Here we present lattice parameter a, formation energy and density for 7 crystals of space group P-4 that contain oxygen, all calculated with SevenNet-0 in SevenNet. Not all of these crystals are known to be makeable, since calculations of this kind cannot show that, and some exist only on paper.

| crystal | a (Å) | formation energy (eV/atom) | density (g/cm³) |
|---|---|---|---|
| LiI3O8 | 7.93 | -0.6415 | 4.5 |
| NaLiI6O16 | 8.08 | -0.6425 | 4.4 |
| NaI3O8 | 8.26 | -0.6446 | 4.2 |
| Si6GeCO16 | 6.87 | -2.4338 | 2.5 |
| LaSc2Al2Bi3O12 | 5.53 | -2.4984 | 7.5 |
| Ti3SnO8 | 5.89 | -2.6353 | 2.2 |
| La3Sc2Al2BiO12 | 5.55 | -3.1195 | 6.5 |

The lattice parameter a is largest for NaI3O8 (8.26 Å) and smallest for LaSc2Al2Bi3O12 (5.53 Å). The lattice parameter a and the formation energy broadly rise together: where the lattice parameter a is larger, the formation energy is mostly higher.

NaI3O8 and LiI3O8 go against this trend: NaI3O8 has the larger lattice parameter a of the two (8.26 Å against 7.93 Å), yet its formation energy is lower (-0.6446 eV/atom against -0.6415 eV/atom). On average, the lattice parameter a is 8.09 Å for the 3 crystals that contain iodine and 5.96 Å for the others.